**Calculated formation energy and elastic constant C12 of crystals that contain gallium**

The entries of the following table give the formation energy and elastic constant C12 of 14 crystals that contain gallium, as computed with MACE-MPA-0+D3(BJ) in MACE. A note on the mass column. No calculation is needed for it. It comes from the chemical formula alone.

| crystal | structure | mean atomic mass (u) | formation energy (eV/atom) | C12 (GPa) |
|---|---|---|---|---|
| Ga3In5S8 | P3m1 | 65.0 | −0.63 | 25 |
| Lu2GaInO6 | P-3m1 | 63.0 | −2.66 | 221 |
| YGaPbO4 | I4mm | 61.4 | −2.34 | 92 |
| AlGaBi2O6 | R-3 | 61.1 | −2.02 | 110 |
| GaIn2BiO6 | R3 | 60.4 | −1.75 | 137 |
| GaBSbP | P3m1 | 58.3 | 0.00 | 68 |
| GaCuS2 | R-3m | 49.3 | −0.45 | 44 |
| GaInO3 | R-3 | 46.5 | −1.92 | 147 |
| Zn2AlGaIn2O8 | R3m | 41.8 | −2.04 | 129 |
| NbGaO4 | P-4m2 | 37.8 | −2.35 | 248 |
| Y2AlGaO6 | R-3 | 37.1 | −3.22 | 239 |
| AlGa2N3 | P3m1 | 34.7 | −0.94 | 102 |
| GaAlN2 | P3m1 | 31.2 | −1.09 | 125 |
| ScAl2GaN4 | P4mm | 28.1 | −1.17 | 59 |

A rough rule holds in this set. A higher formation energy tends to come with a lower elastic constant C12. Treat it as a tendency only. The trend does not hold for every pair. Compare GaIn2BiO6 with YGaPbO4. The formation energy of GaIn2BiO6 is −1.75 eV/atom, that of YGaPbO4 is −2.34 eV/atom. But the elastic constant C12 of GaIn2BiO6 is higher, at 137 GPa against 92 GPa.